**Formation energy, volume per atom and density across crystals of four elements**

The table below collects the formation energy, volume per atom and density for 20 crystals of four elements, computed with r2SCAN in VASP. Mean atomic mass is different: there is no calculation behind it, just the chemical formula.

```
crystal      structure  formation energy (eV/atom)  volume per atom (Å³)  density (g/cm³)  mean atomic mass (u)
Cu2Ir2W3Mo          Pm                      0.0782                14.417           16.687                   145
CuAu3Sn2Sb2         P2                     -0.0475                22.355           10.542                   142
Zr2Hf2CN3         C2/m                     -1.8247                12.025           10.244                    74
Zr4Hf8AlGa3       Fmm2                     -0.1657                20.619           10.213                   127
TiVWN3            Imm2                     -1.0332                 9.504            9.454                    54
SiGePb6O2       P4/mmm                     -0.1198                24.601            9.287                   138
Ti4Co3IrSb4      P-43m                     -0.7325                17.420            8.321                    87
SrNb2PbO6        I-42m                     -2.6852                13.224            7.241                    58
La3GeN3O2         Fmm2                     -2.0814                14.769            7.038                    63
Fe4AsC2Cl        P-6m2                      0.2263                11.514            6.450                    45
Ca3Hf3Si2C2      P-4m2                     -0.2672                19.382            6.305                    74
Sr2MgWO6        P4/mbm                     -2.8523                12.684            6.276                    48
LuScAl2O6           R3                     -3.5859                 9.923            6.190                    37
Si4Ge4SnPb3         Cm                      0.2130                26.689            5.927                    95
Ba2SrTi3O9          Pm                     -3.4668                12.631            5.696                    43
Sr2ZrTiO6       P4/mmm                     -3.5314                13.129            5.190                    41
MgCu2GeSe4       I-42m                     -0.5868                22.611            4.956                    67
ZrSi3Ge2C2        Cmm2                      0.1282                16.201            4.417                    43
AlGa4P4N            Cm                     -0.5238                18.171            4.056                    44
Li2ScSbS4         C2/m                     -1.3901                19.121            3.353                    39
```

As a rough rule in this table, a higher density goes along with a higher mean atomic mass, with some exceptions. Take TiVWN3 and Si4Ge4SnPb3, though. The density of TiVWN3 is higher, 9.454 g/cm³ to 5.927 g/cm³, but its mean atomic mass, at 54 u, is lower than the 95 u of Si4Ge4SnPb3. Look at the volumes per atom, 26.689 Å³ for Si4Ge4SnPb3 and 9.504 Å³ for TiVWN3. Density is mean atomic mass over that volume, so the extra room in Si4Ge4SnPb3 outweighs its heavier atoms and makes it the less dense crystal. Now Zr2Hf2CN3 and Zr4Hf8AlGa3 are almost equal in density, 10.244 g/cm³ and 10.213 g/cm³, yet their mean atomic mass differs clearly, 74 u against 127 u.